For 12 crystals of two elements, the maximum zone-centre phonon frequency without LO shift and c-axis thermal expansion coefficient at 300 K given here were computed at the PET-OMAD-S level using UPET 0.3.1.

```
crystal	structure	max. phonon at Γ, no LO shift (cm⁻¹)	c-axis thermal expansion coefficient at 300 K (×10⁻⁶/K)
SiO2	rutile	910.7	1
AlN	R3m	836.1	4
ReB2	P6_3/mmc	766.0	4
PdO	P4_2/mmc	623.2	6
BeCl2	P3_121	599.2	8
Si3Ge	P-4m2	482.6	3
VP	NiAs type	413.0	3
LiPd	WC type	409.8	9
SiGe3	P-4m2	384.6	10
WMo3	P4/mmm	254.1	5
CuPt	WC type	234.4	13
TaGa3	I4/mmm	217.7	18
```

A higher maximum zone-centre phonon frequency without LO shift usually goes with a smaller c-axis thermal expansion coefficient at 300 K in this table. PdO and VP run counter to this tendency. PdO has the higher maximum zone-centre phonon frequency without LO shift of the two, 623.2 cm⁻¹ against 413.0 cm⁻¹, but a larger c-axis thermal expansion coefficient at 300 K, 6 ×10⁻⁶/K against 3 ×10⁻⁶/K.